## Formation energy, mean nearest-neighbour distance and maximum zone-centre phonon frequency without LO shift across crystals of space group P3m1 that contain iodine

This table covers 10 crystals of space group P3m1 that contain iodine. Its columns give the formation energy, mean nearest-neighbour distance and maximum zone-centre phonon frequency without LO shift, computed with PET-OMat-S using UPET.

| crystal | formation energy (eV/atom) | mean nearest-neighbour distance (Å) | max. phonon at Γ, no LO shift (cm⁻¹) |
|---|---|---|---|
| Mg2AsI | -0.77 | 2.721 | 291.1 |
| CuAuI2 | -0.13 | 2.657 | 142.5 |
| Ba2SbI | -1.40 | 3.476 | 107.6 |
| MnZnPI | -0.09 | 2.592 | 244.7 |
| MnNiPI | -0.11 | 2.450 | 285.3 |
| Ca2SbI | -1.27 | 3.122 | 205.9 |
| MnHgPI | -0.07 | 2.740 | 267.4 |
| Co2IN | 0.35 | 2.006 | 641.3 |
| Zn2AsI | -0.20 | 2.613 | 169.5 |
| CoNiPI | 0.01 | 2.229 | 398.3 |

The formation energy and the mean nearest-neighbour distance tend to go opposite ways. A higher formation energy usually comes with a smaller mean nearest-neighbour distance. There can be exceptions. Not every pair follows this. For MnHgPI, the formation energy is -0.07 eV/atom, above the -0.20 eV/atom of Zn2AsI. But the mean nearest-neighbour distance of MnHgPI is 2.740 Å, which is larger than the 2.613 Å of Zn2AsI. Now split the table. 4 crystals contain phosphorus. Their mean formation energy is -0.07 eV/atom. The others average -0.57 eV/atom.